For 10 crystals that contain hafnium, we worked out the density of states near the Fermi level and density. The method was PBEsol, and the program was SIESTA. The table shows the values.

\begin{tabular}{lrrr}
\hline
crystal & structure & DOS within 0.2 eV of the Fermi level (states/eV per atom) & density (g/cm³) \\
\hline
HfNiSi2Ge2 & F222 & 0.562 & 8.009 \\
Hf4CN3 & Pm-3m & 0.263 & 13.732 \\
ZrHf3CN3 & I4mm & 0.261 & 12.023 \\
ZrHfHg2Si2 & P-3m1 & 0.735 & 11.043 \\
ZrHfNi4Si4 & Cmmm & 0.550 & 7.652 \\
LaHfN2 & R-3m & 0.264 & 10.195 \\
HfNbN2 & Pmmn & 0.300 & 11.346 \\
Hf2AsC & R-3m & 0.352 & 11.835 \\
HfNbCN & P-6m2 & 0.390 & 9.294 \\
Hf2Ti3N5 & C2/m & 0.394 & 9.200 \\
\hline
\end{tabular}

Hf4CN3 has the highest density in the table, at 13.732 g/cm³. ZrHfNi4Si4 has the lowest density, at 7.652 g/cm³. There is a trend in the table. Crystals with a higher density of states near the Fermi level tend to have a lower density. An exception is ZrHfHg2Si2. Its density of states near the Fermi level is higher than that of Hf2Ti3N5, at 0.735 states/eV per atom against 0.394 states/eV per atom. Its density is higher, though, at 11.043 g/cm³ against 9.200 g/cm³. The same happens with Hf2AsC and LaHfN2. Hf2AsC has a higher density of states near the Fermi level than LaHfN2, 0.352 states/eV per atom compared with 0.264 states/eV per atom. Its density is higher, though: 11.835 g/cm³ compared with 10.195 g/cm³.